Listed below are 12 point defects in crystals that contain zinc together with their change in volume per atom and distance to the site's neighbours. These values were obtained from calculations with r2SCAN+rVV10 performed in the unnamed plane-wave code.

```
crystal,crystal structure,defect,change in volume (%),mean distance to neighbours (Å)
ZnSnO3,R-3,"Fe-doped, cell of 40 atoms",-1.5,1.9656
ZnMoO4,P2/c,"Ga-doped, cell of 24 atoms",-1.2,2.0036
Y2ZnNiO6,R-3,"Al-doped, cell of 40 atoms",-0.9,1.9022
Zn4SeS3,R3m,"Cu-doped, cell of 32 atoms",-0.7,2.3005
ZnTe,zinc blende,3.7% Cl,0.0,2.6250
ZnO,zinc blende,"Mn-doped, cell of 54 atoms",0.4,2.0231
ZnSnAs2,I-42d,"Ag-doped, cell of 32 atoms",0.7,2.5297
Mg2ZnSe2S,Cmc2_1,"Cd-doped, cell of 48 atoms",1.0,2.5701
ZnCu2GeS4,I-42m,"Cd-doped, cell of 40 atoms",1.3,2.5146
Zn3Hg2Se5,R3m,"Cd-doped, cell of 30 atoms",1.6,2.6374
MgZn3O4,P-4m2,"F-doped, cell of 32 atoms",1.9,2.1425
Cu2ZnSnSe4,I-42m,"Cd-doped, cell of 32 atoms",2.9,2.6191
```

The distance to the site's neighbours was largest for Cd-doped Zn3Hg2Se5, at 2.6374 Å, and smallest for Al-doped Y2ZnNiO6, at 1.9022 Å. Crystals with a larger change in volume per atom generally also had a larger distance to the site's neighbours. A comparison of F-doped MgZn3O4 and ZnTe with 3.7% Cl gave a contrary result: F-doped MgZn3O4 had a larger change in volume per atom (1.9 %, against 0.0 % for ZnTe with 3.7% Cl), but its distance to the site's neighbours was smaller (2.1425 Å, against 2.6250 Å).